**Formation energy, band gap and volume per atom of crystals that contain oxygen, calculated values**

I calculated the formation energy, band gap and volume per atom of 9 crystals that contain oxygen with PBEsol in CP2K 2026.2. The results are in the table.

| crystal | structure | formation energy (eV/atom) | band gap (eV) | volume per atom (Å³) |
|---|---|---|---|---|
| Sr4SnPbO8 | C2/m | -2.21 | 1.744 | 16.01 |
| ScB3O6 | C2 | -2.69 | 4.216 | 11.64 |
| Sn2Pb3O7 | Cmcm | -1.28 | 1.584 | 15.27 |
| HfAlGaMoO8 | Cm | -2.53 | 1.713 | 12.33 |
| CaTiO3 | Pnma | -3.27 | 2.400 | 11.15 |
| MgIn4P4O | P-43m | 0.11 | 0.000 | 20.71 |
| NaCdO2 | R-3m | -0.98 | 0.000 | 13.02 |
| MgV2O6 | C2/m | -2.47 | 2.573 | 13.01 |
| Sc2HfPbO6 | P4/mmm | -2.60 | 0.798 | 12.46 |

- The volume per atom is largest for MgIn4P4O (20.71 Å³) and smallest for CaTiO3 (11.15 Å³).
- As a tendency, a larger volume per atom goes with a higher formation energy.
- Sr4SnPbO8 and NaCdO2 go against this. The volume per atom of Sr4SnPbO8 is larger (16.01 Å³ against 13.02 Å³), but its formation energy is lower (-2.21 eV/atom against -0.98 eV/atom).
- For NaCdO2 and MgV2O6, the volume per atom hardly differs (13.02 Å³, 13.01 Å³), while the formation energy does (-0.98 eV/atom, -2.47 eV/atom).